This table brings together 7 crystals that contain strontium and their maximum atomic spin moment and degree of spin polarisation near the Fermi level. The numbers come from rSCAN calculations run in VASP. Before these calculations, all structures were relaxed with PBE. Unlike the other columns, the mean atomic mass needs no calculation: it comes straight from the formula.

```json
[
  {"crystal": "SrRuO3", "structure": "I4/mcm", "max. spin moment of an atom (μB)": 1.5, "degree of spin polarisation (%)": 79, "mean atomic mass (u)": 47},
  {"crystal": "SrCaCr2Bi4", "structure": "P4mm", "max. spin moment of an atom (μB)": 3.9, "degree of spin polarisation (%)": 69, "mean atomic mass (u)": 133},
  {"crystal": "SrCaRu2O6", "structure": "P4/mmm", "max. spin moment of an atom (μB)": 1.5, "degree of spin polarisation (%)": 65, "mean atomic mass (u)": 43},
  {"crystal": "Sr2NbRuO6", "structure": "I4/m", "max. spin moment of an atom (μB)": 0.8, "degree of spin polarisation (%)": 100, "mean atomic mass (u)": 47},
  {"crystal": "SrRuO3", "structure": "Imma", "max. spin moment of an atom (μB)": 1.4, "degree of spin polarisation (%)": 99, "mean atomic mass (u)": 47},
  {"crystal": "SrCaMn2Bi4", "structure": "P4mm", "max. spin moment of an atom (μB)": 4.2, "degree of spin polarisation (%)": 29, "mean atomic mass (u)": 134},
  {"crystal": "SrCaFe2Bi4", "structure": "P4mm", "max. spin moment of an atom (μB)": 3.2, "degree of spin polarisation (%)": 42, "mean atomic mass (u)": 134}
]
```

On the whole, crystals with a higher degree of spin polarisation near the Fermi level have a smaller maximum atomic spin moment, though not every pair follows this. Not all crystals follow this pattern. The degree of spin polarisation near the Fermi level is higher for SrCaCr2Bi4 (69 %) than for SrCaRu2O6 (65 %), whereas the maximum atomic spin moment of SrCaCr2Bi4 (3.9 μB) is larger than that of SrCaRu2O6 (1.5 μB).